# Table of density of states near the Fermi level and Fermi velocity for crystals of the Cu3Au type that contain platinum

For 7 crystals of the Cu3Au type that contain platinum, the table gives the density of states near the Fermi level and Fermi velocity. The values come from calculations with r2SCAN, carried out in GPAW 26.7.0. The structures used here come from an earlier relaxation with PBE. No calculation enters the mean atomic mass. It is derived from the formula of each crystal.

```
crystal  DOS within 0.2 eV of the Fermi level (states/eV per atom)  mean Fermi velocity (×10⁵ m/s)  mean atomic mass (u)
Pt3Pb                                                          0.3                           3.046                198.11
NiPt3                                                          1.4                           3.172                160.98
ZnPt3                                                          1.0                           3.981                162.66
InPt3                                                          0.7                           4.093                175.01
Ni3Pt                                                          1.2                           2.964                 92.79
FePt3                                                          0.7                           4.021                160.27
Pt3Sn                                                          0.3                           3.128                175.99
```

NiPt3 and FePt3 match closely in mean atomic mass, at 160.98 u and 160.27 u respectively. Their densities of states near the Fermi level, 1.4 states/eV per atom and 0.7 states/eV per atom, do not. On the whole, the crystals with the higher mean atomic mass are those with the lower density of states near the Fermi level. Compare ZnPt3 with FePt3. The mean atomic mass is 162.66 u for ZnPt3 and 160.27 u for FePt3. The density of states near the Fermi level, however, is 1.0 states/eV per atom for ZnPt3 and 0.7 states/eV per atom for FePt3, so it is higher for ZnPt3.